# Crystals with the wurtzite structure and their band gap, density and lattice parameter a

Calculations with optB88-vdW in SIESTA 5.4.2 provided the band gap, density and lattice parameter a for the 14 crystals with the wurtzite structure in the following table. Unlike the other columns, the mean atomic mass follows from the formula alone and was not calculated.

| crystal | band gap (eV) | density (g/cm³) | mean atomic mass (u) | a (Å) |
|---|---|---|---|---|
| SnC | 0.644 | 6.40 | 65.36 | 3.628 |
| MgSe | 2.753 | 3.18 | 51.64 | 4.256 |
| HgTe | 0.000 | 7.45 | 164.09 | 4.700 |
| BAs | 1.508 | 4.96 | 42.87 | 3.421 |
| NbN | 0.000 | 6.67 | 53.46 | 3.185 |
| HgS | 0.000 | 7.15 | 116.33 | 4.250 |
| HgSe | 0.000 | 7.85 | 139.78 | 4.411 |
| AlN | 4.278 | 3.17 | 20.49 | 3.136 |
| ZnSe | 1.173 | 4.96 | 72.18 | 4.079 |
| InN | 0.000 | 6.56 | 64.41 | 3.594 |
| InAs | 0.000 | 5.26 | 94.87 | 4.381 |
| GeTe | 0.533 | 4.59 | 100.11 | 5.130 |
| VN | 0.000 | 4.99 | 32.47 | 3.014 |
| TaN | 0.000 | 12.31 | 97.48 | 3.148 |

There is a tendency for the lattice parameter a to be larger where the mean atomic mass is higher. One case against the tendency: TaN, with a higher mean atomic mass than MgSe (97.48 u against 51.64 u), has a lattice parameter a of 3.148 Å, which is smaller than the 4.256 Å of MgSe.

Down one group of the periodic table, with all else unchanged, the lattice parameter a increases at every step: HgS 4.250 Å, HgSe 4.411 Å, HgTe 4.700 Å. Among these crystals, the largest lattice parameter a belongs to GeTe, at 5.130 Å, and the smallest to VN, at 3.014 Å. A mean lattice parameter a of 3.215 Å holds for the 5 crystals that contain nitrogen, against 4.251 Å for all others.